**Computed elastic constant C12, band gap and Poisson's ratio for crystals of three elements**

Calculated elastic constant C12, band gap and Poisson's ratio for 7 crystals of three elements follow. Method: rVV10, program: Quantum ESPRESSO.

```
crystal                C12 (GPa)  band gap (eV)  Poisson's ratio
TaMo3C4 (Pm-3m)              155           0.00           0.2765
HfPtSi (half-Heusler)        127           1.21           0.3311
Li2CdGe (Heusler)             36           0.00           0.3097
SrCaTe2 (P4/mmm)              32           1.54           0.2424
Li2CdSi (Heusler)             39           0.00           0.3273
SrCaS2 (P4/mmm)               44           2.36           0.2285
Ti3TaC4 (Pm-3m)              123           0.00           0.2053
```

Sorting by elastic constant C12 gives no recognisable pattern in band gap. At the top of the elastic constant C12 range is TaMo3C4 with 155 GPa. At the bottom is SrCaTe2 with 32 GPa.